This table covers 10 crystals of space group Pm that contain sulfur. Its columns hold the Debye temperature, minimum optical phonon frequency and shear modulus, which we obtain from PET-OMAD-S calculations in UPET.

\begin{tabular}{lrrr}
\hline
crystal & elastic Debye temperature (K) & min. optical phonon at Γ (cm⁻¹) & shear modulus (GPa) \\
\hline
Zn3PbTeSe2S & 197.4 & 34 & 17.73 \\
TaNbW2S8 & 384.8 & 83 & 68.76 \\
Cu3PS4 & 316.3 & 54 & 25.13 \\
Mg6Te3Se2S & 213.1 & 34 & 13.14 \\
Mg2Zn2Te3S & 216.8 & 33 & 17.16 \\
Cd6Te3Se2S & 169.5 & 24 & 14.14 \\
Ge6Te2Se3S & 237.8 & 51 & 24.15 \\
Zn2Pb2Te3S & 169.6 & 27 & 16.83 \\
Zn3HgTeSe2S & 217.0 & 15 & 21.59 \\
Zn5Hg3S8 & 248.2 & 20 & 24.46 \\
\hline
\end{tabular}

- Of all entries, TaNbW2S8 shows the highest shear modulus (68.76 GPa), while Mg6Te3Se2S shows the lowest shear modulus (13.14 GPa).
- On the whole, the crystals with the higher shear modulus also have the higher Debye temperature.
- Zn2Pb2Te3S and Mg6Te3Se2S break the tendency. The shear modulus is higher for Zn2Pb2Te3S (16.83 GPa, against 13.14 GPa), while the Debye temperature is lower for Zn2Pb2Te3S (169.6 K, against 213.1 K).
- Splitting the table, we find a mean shear modulus of 17.82 GPa among the 7 crystals that contain tellurium and 39.45 GPa among the remaining ones.